Summary of band gap and Debye temperature in crystals of space group I-4m2 that contain sulfur

Using VASP 6.6.1 with PBEsol, we computed band gap and Debye temperature for 13 crystals of space group I-4m2 that contain sulfur. The values follow.

```json
[
  {"crystal": "Hg3Se2S", "band gap (eV)": 0.00, "elastic Debye temperature (K)": 151},
  {"crystal": "Cd2HgSeS2", "band gap (eV)": 0.27, "elastic Debye temperature (K)": 185},
  {"crystal": "Cd3Se2S", "band gap (eV)": 0.61, "elastic Debye temperature (K)": 192},
  {"crystal": "MgHg2S3", "band gap (eV)": 0.47, "elastic Debye temperature (K)": 192},
  {"crystal": "ZnCd2Te2S", "band gap (eV)": 0.58, "elastic Debye temperature (K)": 196},
  {"crystal": "Mg2HgSe2S", "band gap (eV)": 1.02, "elastic Debye temperature (K)": 204},
  {"crystal": "Mg2Cd3TeS4", "band gap (eV)": 0.86, "elastic Debye temperature (K)": 225},
  {"crystal": "Mg3Hg2S5", "band gap (eV)": 0.99, "elastic Debye temperature (K)": 228},
  {"crystal": "Zn3Te2S", "band gap (eV)": 1.02, "elastic Debye temperature (K)": 252},
  {"crystal": "Zn2HgS3", "band gap (eV)": 0.88, "elastic Debye temperature (K)": 260},
  {"crystal": "Zn3Se2S", "band gap (eV)": 1.44, "elastic Debye temperature (K)": 294},
  {"crystal": "Be2CdS3", "band gap (eV)": 2.60, "elastic Debye temperature (K)": 424},
  {"crystal": "HfTiSi2S8", "band gap (eV)": 0.91, "elastic Debye temperature (K)": 429}
]
```

Crystals whose band gap is larger tend to have a higher Debye temperature as well. An exception: Mg2HgSe2S has the larger band gap (1.02 eV against 0.88 eV for Zn2HgS3) but a lower Debye temperature (204 K against 260 K). In a further exception, the band gap of Zn3Te2S is larger than that of HfTiSi2S8, 1.02 eV against 0.91 eV, while its Debye temperature is lower, 252 K against 429 K. In the series Zn3Se2S 294 K, Cd3Se2S 192 K, Hg3Se2S 151 K, the Debye temperature decreases with each step down the group. Mean Debye temperature: 203 K for the 6 crystals that contain mercury, 287 K for the others. The Debye temperature spans from 151 K for Hg3Se2S to 429 K for HfTiSi2S8.